The table lists the elastic constant C44 and Poisson's ratio of 10 crystals that contain lithium, calculated at the SevenNet-0 level with SevenNet.

| crystal | structure | C44 (GPa) | Poisson's ratio |
|---|---|---|---|
| Li2TaSbO6 | R-3 | 105.9 | 0.2320 |
| LiGe2BiO6 | P4/mmm | 95.5 | 0.2710 |
| Li2NbBiO6 | R-3 | 67.5 | 0.2424 |
| Li2ScInO4 | I-4m2 | 64.5 | 0.2664 |
| Li3As | Fm-3m | 39.5 | 0.3087 |
| LiGaS2 | I-42d | 30.0 | 0.2779 |
| Li4FeF7 | F-43m | 21.8 | 0.3689 |
| LiAg | CsCl type | 12.6 | 0.4367 |
| LiCl | zinc blende | 11.5 | 0.3438 |
| LiRuN | P6_3mc | 4.7 | 0.3759 |

In general, the Poisson's ratio is lower where the elastic constant C44 is higher, although the relation is not strict. A counterexample is given by LiGe2BiO6 and Li2NbBiO6. With an elastic constant C44 of 95.5 GPa, LiGe2BiO6 exceeds Li2NbBiO6 (67.5 GPa) in this respect, but its Poisson's ratio, 0.2710, is higher than the 0.2424 found for Li2NbBiO6. The 4 crystals that contain oxygen have a mean elastic constant C44 of 83.3 GPa, compared with 20.0 GPa for the remaining entries. Among the crystals considered, Li2TaSbO6 has the highest elastic constant C44 (105.9 GPa), while LiRuN has the lowest (4.7 GPa).

Whether all of these crystals can actually be made is not determined by calculations of this type, and some exist only in theory.